**Table of linear thermal expansion coefficient at 300 K and minimum optical phonon frequency for crystals that contain strontium**

We use VASP 6.6.1 to calculate, with r2SCAN, the linear thermal expansion coefficient at 300 K and minimum optical phonon frequency of 6 crystals that contain strontium. The table collects the results.

```
crystal,linear thermal expansion at 300 K (×10⁻⁶/K),min. optical phonon at Γ (cm⁻¹)
SrAuO2 (P4/mmm),17.29,69
Sr2CuO3 (Immm),11.70,120
SrSi2 (P4_332),11.12,66
SrCuO2 (P4/mmm),12.27,152
SrH2 (Pnma),15.38,78
SrAgO2 (P4/mmm),15.18,99
```

The linear thermal expansion coefficient at 300 K does not follow the minimum optical phonon frequency in any clear way across these crystals. We follow one element down its group in SrCuO2 152 cm⁻¹, SrAgO2 99 cm⁻¹, SrAuO2 69 cm⁻¹. The minimum optical phonon frequency falls at every step. The minimum optical phonon frequency is highest for SrCuO2 and lowest for SrSi2: 152 cm⁻¹ against 66 cm⁻¹.